The table below lists the ionisation energy, minimum direct gap and electron affinity of 7 films with (100) faces that contain tin, all of which were calculated with HSE06@PBE in GPAW. These calculations start from crystal structures which had been relaxed with r2SCAN beforehand.

| crystal | crystal structure | film | ionisation energy (eV) | minimum direct gap (eV) | electron affinity (eV) |
|---|---|---|---|---|---|
| HfSnO4(100) | Cmmm | 13.5 Å | 8.7 | 3.3 | 5.530 |
| GeSnO4(100) | I-4m2 | 5.9 Å | 7.7 | 3.2 | 4.763 |
| SnO2(100) | Pbcn | 9.5 Å | 9.3 | 2.9 | 6.529 |
| ZnSn2O3(100) | C2/m | 4.4 Å | 5.2 | 1.7 | 3.628 |
| Si2Ge3Sn(100) | I-4m2 | 6.1 Å, H-capped | 4.8 | 1.7 | 3.092 |
| Si3Sn(100) | C2/m | 9.9 Å, H-capped | 5.0 | 1.6 | 3.439 |
| BeCdSn2P4(100) | I-4 | 11.3 Å | 5.2 | 1.5 | 3.716 |

Crystals with a larger minimum direct gap tend to have a higher ionisation energy as well, although this is a general tendency and not a strict rule. One exception can be seen when comparing Si2Ge3Sn(100) with BeCdSn2P4(100). Although Si2Ge3Sn(100) has the larger minimum direct gap (1.7 eV against 1.5 eV), its ionisation energy of 4.8 eV is lower than that of BeCdSn2P4(100), which is 5.2 eV. At 3.3 eV, the minimum direct gap of HfSnO4(100) is the largest in the table, whereas BeCdSn2P4(100) has the smallest minimum direct gap, with 1.5 eV.